## Calculated work function and density of states near the Fermi level of films with (11-20) faces

The table below lists the work function and density of states near the Fermi level of 16 films with (11-20) faces, calculated with PW91 in SIESTA. We did not relax the structures with the same method: that step was done with PBEsol.

```
crystal             crystal structure                    film  work function (eV)  DOS within 0.2 eV of the Fermi level (states/eV per atom)
PtTeSe(11-20)                    P3m1                   7.8 Å                 5.0                                                       0.66
Ni2Ge(11-20)                 P6_3/mmc                   6.0 Å                 4.7                                                       0.71
MnPdTe2(11-20)                  P-3m1                   6.2 Å                 4.7                                                       0.52
CoPtO2(11-20)                    R-3m                   4.2 Å                 4.6                                                       0.87
IrRu(11-20)                   WC type                   6.8 Å                 4.4                                                       1.41
FeMo2(11-20)                CdI2 type                  10.9 Å                 4.3                                                       0.81
IrMo(11-20)                   WC type                   5.5 Å                 4.2                                                       1.12
CoNiPd(11-20)                       –  8 Å, Pd at the surface                 4.2                                                       1.16
Fe2Ni2AsP(11-20)                 R-3m                   5.6 Å                 4.1                                                       0.85
TaN(11-20)                    WC type                  10.2 Å                 4.0                                                       0.41
FeCo3Ni3Pd2(11-20)                  –  8 Å, Fe at the surface                 3.8                                                       1.14
NbN(11-20)                    WC type                   5.9 Å                 3.6                                                       0.60
HfMoN2(11-20)                   P-6m2                   5.4 Å                 3.2                                                       0.24
HfTi2(11-20)                    P-6m2                   4.7 Å                 3.2                                                       1.82
ZrV2CN2(11-20)                   P3m1                   7.6 Å                 3.1                                                       0.50
HfWC(11-20)                      P3m1                   7.7 Å                 3.0                                                       0.68
```

- HfTi2(11-20) has the highest density of states near the Fermi level in the table, 1.82 states/eV per atom, and HfMoN2(11-20) the lowest, 0.24 states/eV per atom.
- The density of states near the Fermi level does not follow the work function in any clear way in this set.
- The 4 crystals that contain nitrogen have a mean density of states near the Fermi level of 0.44 states/eV per atom, the others one of 0.98 states/eV per atom.